We calculated Fermi velocity, band gap and minimum optical phonon frequency for 8 crystals of space group R3m. The method was PBEsol, and the program was VASP 6.6.1. Unlike the other columns, the mean atomic mass follows from the formula and was not calculated.

| crystal | mean Fermi velocity (×10⁵ m/s) | mean atomic mass (u) | band gap (eV) | min. optical phonon at Γ (cm⁻¹) |
|---|---|---|---|---|
| Sb2CS | 7.724 | 71.9 | 0.0 | 36.8 |
| CrAgTeSe | 3.679 | 91.6 | 0.0 | 48.5 |
| AlCuO2 | 1.170 | 30.6 | 0.0 | 50.2 |
| WMoSi | 3.879 | 102.6 | 0.0 | 54.2 |
| CrMoSiC | 3.102 | 47.0 | 0.0 | 127.7 |
| WMoC | 5.866 | 97.3 | 0.0 | 145.4 |
| HfTiSiC | 4.836 | 66.6 | 0.0 | 166.5 |
| TiNbPC | 3.387 | 45.9 | 0.0 | 201.4 |

TiNbPC has the highest minimum optical phonon frequency in the table, at 201.4 cm⁻¹. Sb2CS has the lowest, at 36.8 cm⁻¹. Between the minimum optical phonon frequency and the mean atomic mass, this table shows no clear connection. The 5 crystals that contain carbon have a mean minimum optical phonon frequency of 135.6 cm⁻¹. The others average 51.0 cm⁻¹.